Here are 18 films that contain nitrogen, and for each one we've got the ionisation energy, electron affinity and surface energy, computed with PBEsol using Quantum ESPRESSO.

| crystal | crystal structure | film | ionisation energy (eV) | electron affinity (eV) | surface energy (J/m²) |
|---|---|---|---|---|---|
| BaSiN2(001) | Cmce | 11.3 Å | 3.323 | 1.248 | 1.5 |
| YScAlN3(11-20) | P3m1 | 4.8 Å | 3.482 | 2.857 | 2.6 |
| Sc3Al2N5(110) | I4/mmm | 4.3 Å | 3.569 | 2.372 | 1.2 |
| CaScTlN2(11-20) | R3m | 5.1 Å | 3.738 | 2.567 | 1.4 |
| Sc2InN3(001) | Immm | 19.2 Å | 3.749 | 3.309 | 2.8 |
| YAl2N3(110) | Cmc2_1 | 10.0 Å | 3.795 | 1.735 | 1.7 |
| Sc3AlInN5(110) | I4mm | 4.4 Å | 3.833 | 3.103 | 1.1 |
| ScInN2(110) | P4/mmm | 4.6 Å | 3.843 | 3.795 | 1.0 |
| GaN(11-20) | R-3m | 6.3 Å | 4.303 | 3.688 | 1.6 |
| GaAlN2(11-20) | R-3m | 7.3 Å | 4.577 | 4.527 | 2.7 |
| AlN(11-20) | P6_3/mmc | 13.2 Å | 4.661 | 2.578 | 2.1 |
| Ti2N2O(010) | Cmc2_1 | 6.0 Å | 4.832 | 2.659 | 1.4 |
| AlBN2(100) | Pmn2_1 | 12.7 Å | 5.057 | 2.247 | 0.9 |
| CdSiN2(11-20) | R3m | 4.7 Å | 5.205 | 4.660 | 0.9 |
| Ga2AsN(010) | Cm | 5.3 Å | 5.368 | 4.201 | 0.9 |
| AlGaIn2N4(11-20) | R3m | 6.7 Å | 5.400 | 4.499 | 1.5 |
| Ga3NO3(0001) | P6_3/m | 6.2 Å | 6.322 | 4.637 | 1.1 |
| Hf2N2O(001) | C2/c | 7.2 Å | 7.125 | 4.095 | 1.4 |

There's a general trend here: the larger the electron affinity, the higher the ionisation energy, more or less. It doesn't hold for Sc2InN3(001) compared with AlBN2(100). Its electron affinity is larger (3.309 eV against 2.247 eV), yet its ionisation energy, at 3.749 eV, is lower than that of AlBN2(100), at 5.057 eV.